### Data set of point defects in crystals that contain magnesium: outward shift of the neighbours, maximum shift of a host atom, defect formation energy and maximum gap near the Fermi level

Each row of the table is one of 9 point defects in crystals that contain magnesium, and the columns give its outward shift of the neighbours, maximum shift of a host atom, defect formation energy and maximum gap near the Fermi level. The numbers were calculated in VASP with r2SCAN.

```
crystal,crystal structure,defect,mean outward shift of neighbours (Å),max. shift of a host atom (Å),defect formation energy (eV),max. gap near the Fermi level (eV)
Mg3Sb2,P-3m1,"Mg vacancy (6-fold site), cell of 44 atoms",0.016,0.103,1.337,0.5
MgGeCS,Pmm2,"S-on-Ge antisite, cell of 32 atoms",-0.159,0.405,1.898,0.7
MgSnP2,I-42d,"Sn vacancy, cell of 31 atoms",-0.034,0.074,5.489,0.9
MgZnCd2O4,Pm,"Zn-on-Cd antisite (site 1 of 2), cell of 32 atoms",-0.186,0.228,-0.804,1.0
Mg3Zn2CdO6,P3m1,"Cd-on-Zn antisite (site 1 of 2), cell of 36 atoms",0.187,0.198,1.116,1.3
MgS,rock salt,"S vacancy, cell of 53 atoms",-0.071,0.071,1.452,1.7
Mg3Zn3SeS5,P3m1,"Zn-on-Mg antisite (site 3 of 3), cell of 36 atoms",-0.076,0.082,1.369,2.4
Mg2ZnO3,P-3m1,"O vacancy (next to 3 Mg and 3 Zn), cell of 23 atoms",-0.040,0.145,5.849,2.4
Mg2Zr3O8,P6_3mc,"Zr-on-Mg antisite (4-fold site), cell of 26 atoms",-0.021,0.363,0.800,4.0
```

Of the crystals listed, the Zr-on-Mg antisite in Mg2Zr3O8 has the largest maximum gap near the Fermi level (4.0 eV) and the Mg vacancy in Mg3Sb2 the smallest (0.5 eV). The defect formation energy and the maximum gap near the Fermi level do not follow each other in any clear way here. Only neutral defects are included, and the energies assume atoms are exchanged with the pure elements.